Calculated surface energy, electron affinity and minimum direct gap of films with (111) faces

The table below holds the surface energy, electron affinity and minimum direct gap of 12 films with (111) faces, obtained from PBEsol calculations performed in Quantum ESPRESSO.

| crystal | crystal structure | film | surface energy (J/m²) | electron affinity (eV) | minimum direct gap (eV) |
|---|---|---|---|---|---|
| SrF2(111) | fluorite | 6.6 Å | 0.379 | 1.30 | 6.491 |
| SrCl2(111) | fluorite | 16.0 Å | 0.208 | 1.97 | 5.496 |
| CaCl2(111) | fluorite | 15.3 Å | 0.194 | 2.37 | 4.913 |
| CdF2(111) | fluorite | 12.5 Å | 0.392 | 5.18 | 3.318 |
| Cs2SnCl6(111) | Fm-3m | 11.9 Å | 0.067 | 4.08 | 2.769 |
| Ca2OsH6(111) | Fm-3m | 4.1 Å | 0.591 | 1.13 | 2.699 |
| Cs2GeCl6(111) | Fm-3m | 17.7 Å | 0.074 | 4.30 | 2.241 |
| Na2Te(111) | antifluorite | 8.4 Å | 0.201 | 1.99 | 2.185 |
| Rb2Se(111) | antifluorite | 18.4 Å | 0.153 | 1.31 | 1.963 |
| Cs2ZrI6(111) | Fm-3m | 20.0 Å | 0.058 | 3.81 | 1.780 |
| Mg2Si(111) | antifluorite | 7.3 Å | 0.672 | 2.79 | 1.283 |
| Ag2O(111) | Pn-3m | 8.2 Å | 0.593 | 4.56 | 0.595 |

The surface energy and the minimum direct gap show no clear relation in this table. The mean surface energy is 0.066 J/m² among the 3 crystals that contain caesium and 0.376 J/m² among the others.